### Comparison of films that contain arsenic by electron affinity, ionisation energy and minimum direct gap

Calculated values of electron affinity, ionisation energy and minimum direct gap for 7 films that contain arsenic are collected in the table. All calculations used r2SCAN+D4 and were run in VASP. All structures were first relaxed with r2SCAN and then used for these calculations.

| crystal | crystal structure | film | electron affinity (eV) | ionisation energy (eV) | minimum direct gap (eV) |
|---|---|---|---|---|---|
| Al5As3P2(100) | I-4m2 | 4.0 Å | 3.53 | 5.9 | 2.510 |
| AlGa2As3(010) | Imm2 | 12.1 Å | 4.12 | 5.4 | 1.751 |
| GaAs(11-20) | wurtzite | 10.2 Å | 3.79 | 5.4 | 1.658 |
| Ga2AsN(11-20) | P3m1 | 7.1 Å | 4.30 | 5.2 | 0.877 |
| InAs(001) | Pa-3 | 11.1 Å | 4.39 | 5.0 | 0.617 |
| SbAs(11-20) | R3m | 10.1 Å | 4.57 | 4.8 | 0.263 |
| Ga3Sb2As(010) | Imm2 | 19.0 Å | 4.18 | 4.7 | 0.583 |

SbAs(11-20) has the largest electron affinity in the table, at 4.57 eV, and Al5As3P2(100) the smallest, at 3.53 eV. Crystals with a larger minimum direct gap tend to have a smaller electron affinity. AlGa2As3(010) is an exception: its minimum direct gap is larger than that of GaAs(11-20) (1.751 eV against 1.658 eV), yet its electron affinity is larger (4.12 eV against 3.79 eV).